## Crystals that contain oxygen: minimum direct gaps

In this section we look at 11 crystals that contain oxygen, whose minimum direct gaps were calculated with MS2 in GPAW and are given in the table below. The geometries entering these calculations come from a prior relaxation with PBEsol. The mean atomic mass listed in the table follows from the formula of each crystal and does not depend on the calculations.

| crystal | structure | mean atomic mass (u) | minimum direct gap (eV) |
|---|---|---|---|
| GaIn3O6 | R3 | 51.02 | 1.66 |
| Al2CO | P-6m2 | 20.49 | 2.09 |
| ZnGa4CdO8 | F-43m | 41.76 | 2.13 |
| Ga2O3 | C2/m | 37.49 | 2.52 |
| Sr2AlSbO6 | Fm-3m | 42.00 | 2.72 |
| SrZr2SnO6 | P4/mmm | 48.48 | 3.02 |
| SnPbO3 | cubic perovskite | 74.78 | 3.04 |
| Ga2SiGeO7 | Cm | 32.01 | 3.06 |
| YScO3 | P3m1 | 36.37 | 4.49 |
| ZrHfO4 | Pnc2 | 55.62 | 4.83 |
| ZrSiO4 | F-43m | 30.55 | 5.23 |

Of the crystals in the table, ZrSiO4 has the largest minimum direct gap, 5.23 eV, and GaIn3O6 the smallest, 1.66 eV. In this table, the minimum direct gap and the mean atomic mass show no clear relation to each other. If we separate out the 3 crystals that contain zirconium, their mean minimum direct gap comes to 4.36 eV, compared with 2.71 eV for the others.